# A table of magnesium-doped crystals with their substitution energy, maximum gap near the Fermi level, distance to the site's neighbours and change in volume per atom

We consider 14 magnesium-doped crystals. Their substitution energy, maximum gap near the Fermi level, distance to the site's neighbours and change in volume per atom, given in the table, are results of PBEsol calculations carried out in VASP.

| crystal | crystal structure | defect | substitution energy (eV) | max. gap near the Fermi level (eV) | mean distance to neighbours (Å) | change in volume (%) |
|---|---|---|---|---|---|---|
| AlGaB2N4 | Cm | Mg-doped, cell of 32 atoms | 1.45 | 3.7 | 1.938 | 0.432 |
| Al4C3 | R-3m | Mg-doped, cell of 28 atoms | 2.45 | 1.1 | 2.116 | 1.482 |
| GaIn3P4 | Pmm2 | Mg-doped, +1.5% biaxial strain in the (001) plane, cell of 32 atoms | 0.09 | 0.8 | 2.528 | -0.401 |
| Al2AsP | R3m | Mg-doped, cell of 28 atoms | 0.94 | 1.3 | 2.527 | 1.131 |
| NaHO | P2_1/m | Mg-doped, cell of 24 atoms | -0.55 | 1.9 | 2.443 | 25.765 |
| NaIO4 | I4_1/a | Mg-doped, cell of 24 atoms | -1.32 | 2.0 | 2.300 | -7.651 |
| Ga2O3 | R-3c | Mg-doped, cell of 40 atoms | 0.39 | 2.8 | 2.066 | 0.491 |
| Ga3AlN4 | P3m1 | Mg-doped, cell of 32 atoms | 3.04 | 2.3 | 2.034 | 1.297 |
| NaLiNb2O6 | R3 | Mg-doped, cell of 40 atoms | -0.28 | 2.8 | 2.151 | -0.216 |
| Ag2O | P4_2/nnm | Mg-doped, −0.8% biaxial strain in the (001) plane, cell of 24 atoms | -2.90 | 0.2 | 1.896 | -5.858 |
| Al2CdSe4 | I-4 | Mg-doped, cell of 35 atoms | 0.95 | 2.0 | 2.565 | 0.084 |
| ScInN2 | R-3m | Mg-doped, −2% biaxial strain in the (0001) plane, cell of 28 atoms | -1.34 | 1.7 | 2.276 | -0.442 |
| TlCl | rock salt | Mg-doped, cell of 32 atoms | -0.61 | 2.1 | 2.547 | -2.350 |
| Al2GaIn2N5 | R3m | Mg-doped, cell of 30 atoms | -0.55 | 1.0 | 2.040 | -1.652 |

A general tendency may be observed here: the larger the change in volume per atom, the higher, as a rule, the substitution energy. The tendency does not hold in every case. Compare Mg-doped NaHO and Mg-doped Al2CdSe4: the former has the larger change in volume per atom (25.765 % against 0.084 %), but its substitution energy is lower (-0.55 eV against 0.95 eV). Among these crystals, Mg-doped NaHO has the largest change in volume per atom and Mg-doped NaIO4 the smallest.